## Maximum atomic spin moment, volume per atom and formation energy calculated for crystals that contain vanadium

For 8 crystals that contain vanadium, the maximum atomic spin moment, volume per atom and formation energy were calculated with PBE using VASP 6.6.1 and are given below. Mean atomic masses are obtained from the chemical formula, not from the calculations. Because PBE usually yields volumes slightly above the measured ones, the resulting densities are slightly underestimated.

| crystal | structure | max. spin moment of an atom (μB) | volume per atom (Å³) | formation energy (eV/atom) | mean atomic mass (u) |
|---|---|---|---|---|---|
| V7Cr3Si6 | P-62m | 1.80 | 13.0 | -0.425 | 42.57 |
| ZrV2P12 | C2/c | 1.11 | 16.8 | -0.396 | 37.65 |
| VMn2P12 | C2/c | 0.76 | 14.5 | -0.371 | 35.50 |
| V2Cu2O7 | C2/m | 0.49 | 15.6 | -1.714 | 31.00 |
| Na3VAs2 | Ibam | 0.25 | 23.6 | -0.395 | 44.96 |
| Hf10V3Ge | P6_3/mmc | 0.23 | 20.2 | -0.046 | 143.60 |
| HfV2Au4Si4 | Immm | 0.00 | 16.7 | -0.150 | 107.33 |
| ZrHf3V2 | Fd-3m | 0.00 | 19.3 | 0.117 | 121.43 |

As a tendency, the maximum atomic spin moment is smaller for the crystals with a higher formation energy. The tendency fails for ZrV2P12 and V2Cu2O7. Although ZrV2P12 has the higher formation energy, -0.396 eV/atom against -1.714 eV/atom, its maximum atomic spin moment of 1.11 μB is larger than the 0.49 μB of V2Cu2O7. Of the crystals in the table, 3 contain hafnium. Their mean maximum atomic spin moment is 0.08 μB, while the others average 0.88 μB.